The table lists the mean nearest-neighbour distance and surface energy of 12 films with (001) faces. All values were calculated with CHGNet 0.3.0 in the chgnet package.

```
crystal      crystal structure    film  mean nearest-neighbour distance (Å)  surface energy (J/m²)
HfNbO4(001)             I4_1/a   7.8 Å                                1.976                   0.55
HfSiO4(001)             I4_1/a   5.3 Å                                1.737                   0.66
Ni(001)                    fcc   3.5 Å                                2.417                   2.13
NbGaO4(001)               C2/m   6.3 Å                                1.911                   0.38
AlGaS3(001)               C2/m  20.6 Å                                2.297                   0.41
FeNi(001)                 P2/m  22.6 Å                                2.490                   1.09
VF2(001)                rutile   4.9 Å                                2.031                   0.79
ZrHfO4(001)             P2_1/c   5.4 Å                                1.977                   0.94
GaP(001)             rock salt   7.6 Å                                2.510                   0.16
CaMoO4(001)             I4_1/a   8.5 Å                                1.907                   0.28
Cs2Se(001)                Pnma  21.4 Å                                3.543                   0.06
SiO2(001)             P4_12_12  10.7 Å                                1.599                   1.85
```

In this set, the surface energy does not follow the mean nearest-neighbour distance in any clear way.